Calculated layer spacing and minimum direct gap for sheets that contain tellurium

Calculated with PBE+D3(BJ) in GPAW, the layer spacing and minimum direct gap of 13 sheets that contain tellurium are collected in the table below.

| crystal | form | layer spacing (Å) | minimum direct gap (eV) |
|---|---|---|---|
| WTeS | 5 layers | 6.4410 | 1.479 |
| MoTeSe | 5 layers | 6.5382 | 1.288 |
| BiTeI | 3 layers | 6.8655 | 0.967 |
| WTeSe | turned 180°, Se over Te | 7.2655 | 0.931 |
| MoTe2 | turned 180°, Te over Te | 7.5915 | 1.204 |
| ZrHfTeO3 | 2 layers | 8.2059 | 1.265 |
| ZnSnTe2 | parallel, Te over Zn | 8.2063 | 0.720 |
| Al2TeSe | 2 layers | 8.3400 | 1.770 |
| In2TeSe | turned 180°, Se over Te | 9.3431 | 0.859 |
| GaInTe2 | parallel, Te over Te | 9.3932 | 1.185 |
| InSbTe2S | 2 layers | 9.4140 | 0.789 |
| SbAsTeSe2 | turned 180°, Se over As | 9.5910 | 0.553 |
| BiSbTe3 | parallel, Te over a deeper Te | 10.0608 | 0.478 |

At 10.0608 Å, the layer spacing of BiSbTe3 is the largest in the set, and at 6.4410 Å, that of WTeS is the smallest. As the minimum direct gap increases, the layer spacing mostly decreases. The tendency fails for Al2TeSe and BiTeI. Although Al2TeSe has the larger minimum direct gap, 1.770 eV against 0.967 eV, its layer spacing of 8.3400 Å is larger than the 6.8655 Å of BiTeI.